Table of maximum atomic spin moment, volume per atom and formation energy: crystals of space group I4/mcm that contain antimony

I computed the maximum atomic spin moment, volume per atom and formation energy for 19 crystals of space group I4/mcm that contain antimony with PBE, using VASP 6.6.1, and collect the results in the following table. The column of mean atomic mass needs no calculation, since the formula determines it. PBE usually gives volumes slightly larger than measured, and so densities slightly too low.

\begin{tabular}{lrrrr}
\hline
crystal & mean atomic mass (u) & max. spin moment of an atom (μB) & volume per atom (Å³) & formation energy (eV/atom) \\
\hline
Y5Ni2Sb & 85 & 0.00 & 24.48 & -0.55 \\
Ti4CoSb2 & 71 & 0.00 & 18.48 & -0.49 \\
V4MnSb2 & 72 & 0.00 & 16.50 & -0.09 \\
Ti5CoSb2 & 68 & 0.00 & 17.40 & -0.45 \\
Ca5Ni2Sb & 55 & 0.00 & 27.11 & -0.40 \\
Hf4CoSb2 & 145 & 0.00 & 21.69 & -0.48 \\
CrSb2 & 99 & 2.23 & 20.48 & 0.15 \\
Lu5Ni2Sb & 139 & 0.00 & 22.75 & -0.56 \\
Co4SiSb2 & 72 & 0.42 & 14.24 & -0.15 \\
Hf5MnSb2 & 149 & 1.15 & 20.83 & -0.41 \\
Hf4FeSb2 & 145 & 0.37 & 21.90 & -0.46 \\
Y5Co2Sb & 86 & 0.01 & 24.32 & -0.43 \\
Mn5CuSb2 & 73 & 3.19 & 15.47 & 0.19 \\
Zr5CrSb2 & 94 & 0.00 & 21.51 & -0.47 \\
Ti5MnSb2 & 67 & 0.96 & 17.70 & -0.41 \\
V4SiSb2 & 68 & 0.00 & 16.31 & -0.31 \\
Cr4SiSb2 & 69 & 1.41 & 15.65 & 0.06 \\
V4OsSb2 & 91 & 0.68 & 17.43 & -0.02 \\
Mn4NiSb2 & 75 & 3.26 & 16.76 & 0.07 \\
\hline
\end{tabular}

The volume per atom ranges from 14.24 Å³ for Co4SiSb2 up to 27.11 Å³ for Ca5Ni2Sb. In most cases, the crystal with the higher formation energy has the smaller volume per atom.

The tendency does not hold for Ca5Ni2Sb and Ti4CoSb2: although the formation energy of Ca5Ni2Sb (-0.40 eV/atom) is higher than that of Ti4CoSb2 (-0.49 eV/atom), the volume per atom of Ca5Ni2Sb (27.11 Å³) is larger than that of Ti4CoSb2 (18.48 Å³). Of the crystals in the table, 3 contain silicon. Their mean volume per atom is 15.40 Å³, against 20.30 Å³ for the remaining ones.